### Maximum zone-centre phonon frequency without LO shift, minimum optical phonon frequency, formation energy and Debye temperature across crystals of three elements

HSE06 calculations in the unnamed code gave the maximum zone-centre phonon frequency without LO shift, minimum optical phonon frequency, formation energy and Debye temperature listed here for 10 crystals of three elements.

```
crystal           max. phonon at Γ, no LO shift (cm⁻¹)  min. optical phonon at Γ (cm⁻¹)  formation energy (eV/atom)  elastic Debye temperature (K)
MgHfF6 (R-3)                                    662.61                            31.10                       −3.89                          402.7
HfTiO4 (I4_1md)                                 821.16                            21.56                       −3.37                          580.8
BaAsF (Cmcm)                                    248.46                            69.60                       −2.46                          250.7
ZrHf3N4 (P4/mmm)                                528.58                           110.81                       −1.78                          532.6
MgSc3O (Pm-3m)                                  407.56                           214.83                       −1.26                          584.2
Al4GaN5 (R-3m)                                  868.50                           140.19                       −1.09                         1082.2
Ta2VC3 (P-3m1)                                  690.31                           105.40                       −0.65                          669.4
AlWN2 (P3m1)                                    801.54                           177.13                       −0.57                          529.7
ZrCoGe2 (P4/nmm)                                325.07                           101.89                       −0.46                          458.9
AlCo2Ge2 (P-3m1)                                357.75                           158.00                       −0.10                          444.1
```

At 1082.2 K, the Debye temperature of Al4GaN5 is the highest in the table. At 250.7 K, that of BaAsF is the lowest. Debye temperature and maximum zone-centre phonon frequency without LO shift mostly rise together: a higher Debye temperature usually means a higher maximum zone-centre phonon frequency without LO shift.

MgSc3O goes against this: its Debye temperature is higher than that of AlWN2 (584.2 K against 529.7 K), yet its maximum zone-centre phonon frequency without LO shift is lower (407.56 cm⁻¹ against 801.54 cm⁻¹). Averaged over the 3 crystals that contain nitrogen, the Debye temperature is 714.8 K. For the others it is 484.4 K.